The 12 crystals that contain titanium below are listed with their elastic constant C12, elastic constant C11 and volume per atom, computed by MACE-MPA-0 in MACE. The mean atomic mass is fixed by the formula and does not depend on the calculations.

```
crystal,structure,mean atomic mass (u),C12 (GPa),C11 (GPa),volume per atom (Å³)
Ti3Nb2N5,I4/mmm,39.9,275,447.64,10.138
TiB,rock salt,29.3,77,415.53,11.379
TiTaCo9W,P4mm,78.6,169,338.87,11.891
Ti2MnAl2FePd2,P-4m2,59.2,71,232.01,13.838
TiCrSiN,R3m,35.5,79,219.50,11.412
TiFeO3,R32,30.3,146,207.85,11.014
TiFe2BiO6,R3,46.5,104,200.21,12.203
TiNbPb2O6,P4mm,65.1,70,178.00,13.808
TiAlNi,P3m1,44.5,72,146.55,14.059
Ti2AlCu,I4/mmm,46.6,85,133.18,15.371
TiHgPt2,Heusler,159.7,186,108.01,17.242
TiCuMo,half-Heusler,69.1,107,107.24,17.602
```

Crystals with a higher elastic constant C11 tend to have a smaller volume per atom. The trend does not hold for TiTaCo9W relative to TiFeO3: elastic constant C11 338.87 GPa against 207.85 GPa, volume per atom 11.891 Å³ against 11.014 Å³. The crystal with the higher elastic constant C11 thus has the larger volume per atom. A further exception is Ti2MnAl2FePd2. Its elastic constant C11 of 232.01 GPa is higher than the 200.21 GPa of TiFe2BiO6, yet its volume per atom of 13.838 Å³ is larger than the 12.203 Å³ of TiFe2BiO6.